Listed are 14 crystals that contain copper with their phonon-limited resistivity at 300 K, electron mean free path at 300 K and mean nearest-neighbour distance, as calculated with r2SCAN in the unnamed plane-wave code.

```
crystal,resistivity from phonons at 300 K (μΩ cm),electron mean free path at 300 K (nm),mean nearest-neighbour distance (Å)
NiCu2 (Cmcm),3,41,2.468
Al3NiCuIr (P4mm),10,23,2.529
AlCuIr (P3m1),17,7,2.543
Ni3CuSn2 (P6/mmm),7,22,2.558
Cu7Pd (Fm-3m),2,44,2.566
Cu3Au (P6_3/mmc),4,25,2.576
Al2CuIr (Heusler),12,10,2.586
InCu4Ag (F-43m),8,13,2.603
Cu3AgPt2 (P3m1),4,27,2.604
Cu4AuSn (F-43m),13,8,2.604
TiAlCuAg (P4mm),17,7,2.644
TiTaCu (P4/nmm),27,3,2.687
Nb3Cu (Cmmm),21,5,2.707
Zr2CuSb3 (P-4m2),40,6,2.889
```

NiCu2 has the smallest mean nearest-neighbour distance (2.468 Å), and Zr2CuSb3 the largest (2.889 Å). In most cases the electron mean free path at 300 K is shorter where the mean nearest-neighbour distance is larger. The tendency does not hold for Cu3AgPt2 and AlCuIr: the mean nearest-neighbour distance of Cu3AgPt2 is larger (2.604 Å against 2.543 Å), while its electron mean free path at 300 K is longer (27 nm against 7 nm). The mean nearest-neighbour distance of Ni3CuSn2 (2.558 Å) is close to that of Cu7Pd (2.566 Å), while the electron mean free path at 300 K is 22 nm and 44 nm respectively.